### Summary of effective hole mass and volume per atom in crystals that contain silicon

The table lists effective hole mass and volume per atom for 19 crystals that contain silicon, calculated with SCAN in VASP.

```
crystal         structure  hole mass (mₑ)  volume per atom (Å³)
Si3SnO8              Immm            1.34                  8.84
TiSiO4               Cmmm            1.74                  9.08
Si5C7                  P1            0.36                  9.21
ZrSi4GeN8           F-43m            1.64                  9.40
HfSiO4               Cmmm            1.67                 10.00
SiC           zinc blende            0.47                 10.31
SiSn3O8              Immm            1.40                 10.96
TiSiC2             P6_3mc            0.69                 11.67
HfSi2C3            P6_3mc            0.52                 12.02
Si2SnC3             I-4m2            0.43                 12.05
HfSiC2               P3m1            0.98                 12.95
Si3GeO8                C2            2.47                 14.09
KGaSiO4              P6_3            2.55                 14.71
KScSiO4              P6_3            2.75                 16.57
Si3P4               P-43m            0.32                 18.59
Si5Sn               I-4m2            0.20                 22.16
La3AgSiS7            P6_3            1.27                 22.98
SiSe2              P3_221            1.08                 25.50
SiGeSn2Se4S4           C2            0.81                 27.69
```

The volume per atom and the effective hole mass show no clear relation in this table. Averaged over the 7 crystals that contain oxygen, the effective hole mass is 1.99 mₑ. For the rest it is 0.73 mₑ.